Results for crystals of space group R3m: density of states near the Fermi level, density and volume per atom

The table lists the density of states near the Fermi level, density and volume per atom of 16 crystals of space group R3m, calculated with r2SCAN+rVV10 in VASP 6.6.1.

\begin{tabular}{lrrr}
\hline
crystal & DOS within 0.2 eV of the Fermi level (states/eV per atom) & density (g/cm³) & volume per atom (Å³) \\
\hline
TiWGe & 0.85 & 10.63 & 15.848 \\
Nb3V3Ru2 & 0.63 & 8.81 & 14.925 \\
Hf3N2 & 0.52 & 13.64 & 13.725 \\
PdPtSe2 & 0.51 & 9.72 & 19.620 \\
PdPtS2 & 0.51 & 8.62 & 17.601 \\
NbSiC2 & 0.49 & 4.74 & 12.697 \\
PdPtTe2 & 0.46 & 10.08 & 22.926 \\
NbVBC & 0.46 & 6.59 & 10.504 \\
GaBBiAs & 0.35 & 7.27 & 20.809 \\
SnBiSbTe4 & 0.22 & 7.03 & 32.377 \\
HgSnBi2 & 0.22 & 8.09 & 37.845 \\
Ga2GeTe4 & 0.20 & 6.34 & 27.030 \\
SiGeSn2 & 0.15 & 5.04 & 27.862 \\
ZnSnBi2 & 0.13 & 7.34 & 34.038 \\
Al2B3PN4 & 0.06 & 3.18 & 9.044 \\
SnP & 0.04 & 4.66 & 26.653 \\
\hline
\end{tabular}

In general, a higher density of states near the Fermi level goes with a higher density in this table, although the relation does not hold for every pair. One deviation is found for NbSiC2 and ZnSnBi2. The density of states near the Fermi level is 0.49 states/eV per atom for NbSiC2 and 0.13 states/eV per atom for ZnSnBi2, while the density is 4.74 g/cm³ and 7.34 g/cm³, so the density of NbSiC2 is lower despite its higher density of states near the Fermi level.

Likewise, a higher density of states near the Fermi level is obtained for PdPtS2 than for PdPtTe2 (0.51 states/eV per atom against 0.46 states/eV per atom), while the density of PdPtS2, at 8.62 g/cm³, is lower than the 10.08 g/cm³ computed for PdPtTe2. The density of states near the Fermi level of Hf3N2 is 0.52 states/eV per atom and that of PdPtS2 is 0.51 states/eV per atom, so the two are close in this respect. Their density, however, is 13.64 g/cm³ and 8.62 g/cm³ respectively. Averaged over the 5 crystals that contain tin, the density of states near the Fermi level is 0.15 states/eV per atom. For the other crystals the average is 0.46 states/eV per atom.